In VASP 6.6.1, we ran r2SCAN calculations on 16 point defects in crystals that contain platinum. The table holds the resulting outward shift of the neighbours, maximum shift of a host atom and defect formation energy.

| crystal | crystal structure | defect | mean outward shift of neighbours (Å) | max. shift of a host atom (Å) | defect formation energy (eV) |
|---|---|---|---|---|---|
| Nb2PtRu | P4/mmm | Nb-on-Pt antisite, cell of 32 atoms | 0.1 | 0.29 | 1.04 |
| LiCdPtSn | F-43m | Sn-on-Pt antisite, cell of 32 atoms | 0.1 | 0.28 | 2.75 |
| PtSb2 | Pa-3 | Pt-on-Sb antisite, cell of 24 atoms | 0.0 | 0.25 | 3.30 |
| PdPt3Si3Ge | Pm | Pt vacancy (next to 1 Ge, 2 Pd, 2 Pt and 5 Si), cell of 31 atoms | -0.1 | 0.21 | 2.28 |
| Zr2TiPtSi4 | Pm | Pt-on-Si antisite (next to 2 Pt, 3 Si, 1 Ti and 4 Zr), cell of 32 atoms | 0.0 | 0.20 | -0.89 |
| ZrPtSi2 | Pmc2_1 | Pt vacancy, cell of 31 atoms | 0.0 | 0.17 | 2.40 |
| Ga3Pt5 | Cmmm | Pt vacancy (next to 6 Ga and 6 Pt), cell of 31 atoms | -0.1 | 0.16 | 0.23 |
| LiMg2Pt | Heusler | Pt vacancy, cell of 31 atoms | 0.0 | 0.10 | 3.10 |
| Pd2Pt2SiGe | Pmmm | Pt vacancy, cell of 23 atoms | 0.0 | 0.10 | 1.49 |
| Al3Pt2 | P-3m1 | Pt vacancy, cell of 29 atoms | 0.0 | 0.10 | 0.66 |
| YPtBi | half-Heusler | Pt-on-Y antisite, cell of 24 atoms | -0.1 | 0.09 | 4.92 |
| PdPtSi | I-4m2 | Pt vacancy, cell of 23 atoms | 0.0 | 0.07 | 2.16 |
| PtIr7 | Cmmm | Pt vacancy, cell of 31 atoms | -0.1 | 0.07 | 1.58 |
| Nb3Pt | Pm-3n | Pt vacancy, cell of 31 atoms | 0.0 | 0.05 | 3.06 |
| TiPtSn | half-Heusler | Pt-on-Sn antisite, cell of 24 atoms | 0.1 | 0.05 | 2.44 |
| Al6CuPt2 | P-3m1 | Cu vacancy, cell of 35 atoms | 0.0 | 0.03 | 1.71 |

For these crystals, knowing the maximum shift of a host atom tells you little about the defect formation energy. Of all crystals in the table, the Pt-on-Y antisite in YPtBi has the highest defect formation energy (4.92 eV), and the Pt-on-Si antisite in Zr2TiPtSi4 has the lowest defect formation energy (-0.89 eV).